### Results for films that contain selenium: electron affinity and band gap

In the table that follows, 9 films that contain selenium are listed together with their electron affinity and band gap. These values were not measured but calculated, with HSE06 in VASP. Relaxation of the crystal structures had been carried out earlier, with PBEsol.

| crystal | crystal structure | film | electron affinity (eV) | band gap (eV) |
|---|---|---|---|---|
| CdHgTeSe(11-20) | – | 9 Å, Se at the surface | 4.36 | 1.42 |
| Zn2SeO(110) | – | 8 Å, O at the surface | 4.37 | 1.63 |
| GePbSeS(100) | Pmn2_1 | 6.1 Å | 3.81 | 0.82 |
| HgSe(10-10) | wurtzite | 15.1 Å | 4.94 | 0.77 |
| PdSeS(010) | P2_1/c | 8.5 Å | 4.69 | 0.60 |
| OsSbSe(100) | P2_1/c | 11.7 Å | 4.61 | 0.53 |
| CdHgSeS(11-20) | R3m | 8.5 Å | 4.26 | 1.91 |
| Pb4Se3S(110) | P4/mmm | 15.1 Å | 3.50 | 1.16 |
| Mg5Se2S3(010) | Cm | 8.2 Å | 2.95 | 4.01 |

The largest electron affinity in the table was that of HgSe(10-10), 4.94 eV, and the smallest was that of Mg5Se2S3(010), 2.95 eV. Where the band gap was larger, the electron affinity was mostly smaller. An exception was found in Zn2SeO(110) and GePbSeS(100). Although the band gap was larger for Zn2SeO(110) (1.63 eV) than for GePbSeS(100) (0.82 eV), the electron affinity of Zn2SeO(110) was larger: 4.37 eV against 3.81 eV. Splitting the table into the 5 crystals that contain sulfur and the rest gave mean values of the electron affinity of 3.84 eV and 4.57 eV, respectively.